Calculated volume per atom and formation energy for crystals of space group P-3m1 that contain arsenic

GPAW 26.7.0 was used with PBE+D3(BJ) to calculate volume per atom and formation energy. The calculations cover 7 crystals of space group P-3m1 that contain arsenic. The table below gives the results. Unlike the other values, the mean atomic mass requires no calculation. The formula determines it.

```
crystal	mean atomic mass (u)	volume per atom (Å³)	formation energy (eV/atom)
PtAs2	115.0	18.1	-0.1813
B2SbAs3	61.4	17.4	0.2323
AsSe	76.9	22.0	-0.1048
As2TeC2	60.3	15.9	0.8116
TaAsBr	111.9	20.2	-0.4493
AlB2As3	45.6	16.1	0.2260
TaAsCl	97.1	18.7	-0.4845
```

In this table, a higher formation energy tends to go with a smaller volume per atom. The tendency has exceptions. Compare AsSe with TaAsCl. The formation energy is −0.1048 eV/atom for AsSe and −0.4845 eV/atom for TaAsCl, so it is higher for AsSe. The volume per atom is 22.0 Å³ for AsSe and 18.7 Å³ for TaAsCl, which is larger for AsSe.